The values in this table come from PET-OMAD-S calculations in UPET 0.3.1 and cover the minimum optical phonon frequency, bulk modulus and elastic constant C33 of 13 crystals of space group I4_1/amd.

```
crystal  min. optical phonon at Γ (cm⁻¹)  bulk modulus (GPa)  C33 (GPa)
WB                                118.36                 313      508.4
MoB                               152.29                 283      480.7
CrB                               184.82                 277      559.8
HfTiC2                            163.82                 253      536.4
ZrCO4                             124.11                 215      572.3
ScInN2                            144.04                 179      312.1
YScN2                             105.57                 173      374.2
SnO2                              141.81                 151      195.1
YPO4                              109.94                 143      356.9
Ge2C                              112.44                 119      195.9
SiGe2                              81.10                  72      112.1
Sb2Se                              36.46                  55      107.7
LiAg                              114.38                  51       74.7
```

The highest bulk modulus belongs to WB (313 GPa), the lowest to LiAg (51 GPa). Where the elastic constant C33 is higher, the bulk modulus is mostly higher too. Counter to this tendency, the bulk modulus of ZrCO4 (215 GPa) is lower than that of WB (313 GPa), even though the elastic constant C33 of ZrCO4 is higher (572.3 GPa vs 508.4 GPa). With only one element exchanged down its group, the bulk modulus grows step by step: CrB 277 GPa, MoB 283 GPa, WB 313 GPa. The 3 crystals that contain boron have a mean bulk modulus of 291 GPa, the others a mean of 141 GPa.